Shear modulus, longitudinal speed of sound, mean nearest-neighbour distance and minimum optical phonon frequency of crystals of space group P2_1/c

This table covers 10 crystals of space group P2_1/c. It gives their shear modulus, longitudinal speed of sound, mean nearest-neighbour distance and minimum optical phonon frequency, calculated with PBE. The program was VASP.

```
crystal  shear modulus (GPa)  longitudinal speed of sound (km/s)  mean nearest-neighbour distance (Å)  min. optical phonon at Γ (cm⁻¹)
Mg3N2O8                   42                                 6.8                               1.5330                           111.47
WMoC                     162                                 6.4                               2.1086                           110.38
RuAs4                     66                                 5.3                               2.4550                            97.79
GeS2O6                    30                                 5.1                               1.6051                            96.13
TaPO                      36                                 4.8                               2.1812                            82.26
HfGeO4                   107                                 6.7                               1.9434                            65.08
RuSb4                     27                                 3.9                               2.6786                            54.74
FeTeS                     70                                 5.4                               2.3947                            37.87
ZrGeO4                    99                                 7.7                               1.9465                            29.90
HgSb4                      9                                 2.1                               2.8399                            18.49
```

As a rule, the longitudinal speed of sound is higher where the shear modulus is higher. The rule is not strict. Not every pair fits. For WMoC the shear modulus is 162 GPa and the longitudinal speed of sound is 6.4 km/s. For Mg3N2O8 they are 42 GPa and 6.8 km/s. The longitudinal speed of sound of WMoC is lower, although its shear modulus is higher.